Density and volume per atom in a set of crystals that contain sodium

For 17 crystals that contain sodium, the table gives the density and volume per atom. These values come from calculations with PBE, carried out in VASP 6.6.1. The mean atomic mass comes straight from the formula and is not an outcome of the calculations.

```
crystal,structure,density (g/cm³),volume per atom (Å³),mean atomic mass (u)
NaOs2H6,Immm,9.9,7.63,45
NaBe5H,Cm,1.3,12.88,10
Na3AlO3,P6_3/m,2.3,14.74,21
NaCNO,R3m,1.8,14.79,16
Na2SrO2,P2_1/m,3.5,15.63,33
NaBe6C3,Cmmm,1.2,15.96,11
NaTa4F,F-43m,10.2,20.69,128
NaHfO,P-6m2,5.6,21.45,72
Na3PdB,Pmm2,2.6,23.72,37
NaHf2,P6/mmm,8.8,23.95,127
Na2Zr,cubic Laves,3.0,25.64,46
NaIn2,cubic Laves,4.8,28.97,84
NaTe2,fluorite,4.9,31.52,93
Na2Hg,antifluorite,4.0,33.85,82
NaTmI4,P4/mmm,5.0,38.46,117
Na3FeSb,Pm-3m,2.0,40.62,49
Na2Sb5,F-43m,3.2,48.19,94
```

Of all the crystals listed, Na2Sb5 has the largest volume per atom (48.19 Å³) and NaOs2H6 the smallest (7.63 Å³). On the whole, crystals with a higher mean atomic mass also have a larger volume per atom, though the pattern is not without exceptions. NaTa4F does not fit this tendency: its mean atomic mass is higher than that of Na3FeSb (128 u against 49 u), yet its volume per atom is smaller (20.69 Å³ against 40.62 Å³). NaTe2 and Na2Sb5 have nearly the same mean atomic mass, 93 u and 94 u, yet their volumes per atom differ clearly: 31.52 Å³ against 48.19 Å³.